For 12 crystals that contain arsenic, the mean nearest-neighbour distance and maximum atomic spin moment were calculated with PBEsol using Quantum ESPRESSO. The results are collected in the following table.

| crystal | mean nearest-neighbour distance (Å) | max. spin moment of an atom (μB) |
|---|---|---|
| MnAs2O6 (P-31m) | 1.899 | 4.175 |
| NaMnAs (P4/nmm) | 2.671 | 3.282 |
| MnFeAs (P4/nmm) | 2.366 | 2.962 |
| Mn2AlAs3 (P-6m2) | 2.524 | 2.889 |
| SrMn2As2 (P-3m1) | 2.511 | 2.360 |
| LiCr4AsO8 (I-4m2) | 1.977 | 2.247 |
| CrSbAsO6 (P312) | 2.004 | 2.213 |
| V3Al3As8 (R3) | 2.445 | 2.036 |
| Ca3VAs2C (P-6m2) | 2.560 | 1.541 |
| CrFeAs2 (Pmc2_1) | 2.348 | 1.155 |
| CaCoAgAs2 (I-4m2) | 2.628 | 0.981 |
| Cu2As2O7 (C2/m) | 1.749 | 0.519 |

No clear relation between mean nearest-neighbour distance and maximum atomic spin moment can be seen in this table. Among the entries, MnAs2O6 has the largest maximum atomic spin moment, at 4.175 μB, and Cu2As2O7 has the smallest maximum atomic spin moment, at 0.519 μB.

The crystals MnFeAs and CrFeAs2 have nearly the same mean nearest-neighbour distance (2.366 Å and 2.348 Å) but clearly different values of maximum atomic spin moment (2.962 μB and 1.155 μB). A comparison of group means shows that the 5 crystals that contain manganese average 3.134 μB in maximum atomic spin moment, and the others 1.527 μB.

These calculations do not establish that each of the crystals can be prepared, and some have so far been described only on paper.